### Computed mean nearest-neighbour distance, energy above the bulk and band gap across sheets that contain zinc

Using the unnamed code with r2SCAN+D3(BJ), the mean nearest-neighbour distance, energy above the bulk and band gap were calculated for 7 sheets that contain zinc, and the table below gives the values.

| crystal | form | mean nearest-neighbour distance (Å) | energy above the bulk (J/m²) | band gap (eV) |
|---|---|---|---|---|
| ZnSn2O3 | 2 layers | 2.0581 | 0.37 | 1.87 |
| ZnSn3O4 | 3 layers | 2.0728 | 0.49 | 1.49 |
| ZnGa2S4 | single layer | 2.2708 | 0.27 | 1.77 |
| Zn2In2S5 | single layer | 2.3804 | 0.88 | 0.00 |
| ZnIn2S4 | single layer | 2.4085 | 0.56 | 0.00 |
| ZnSnSe2 | 2 layers | 2.5463 | 0.37 | 0.64 |
| ZnI2 | 3 layers | 2.6227 | 0.21 | 3.05 |

A tendency can be seen for the energy above the bulk to be lower in crystals whose band gap is larger. For ZnSn2O3 and ZnGa2S4 the tendency does not hold. With 1.87 eV, the band gap of ZnSn2O3 is larger than the 1.77 eV of ZnGa2S4, yet its energy above the bulk, 0.37 J/m², is higher than 0.27 J/m².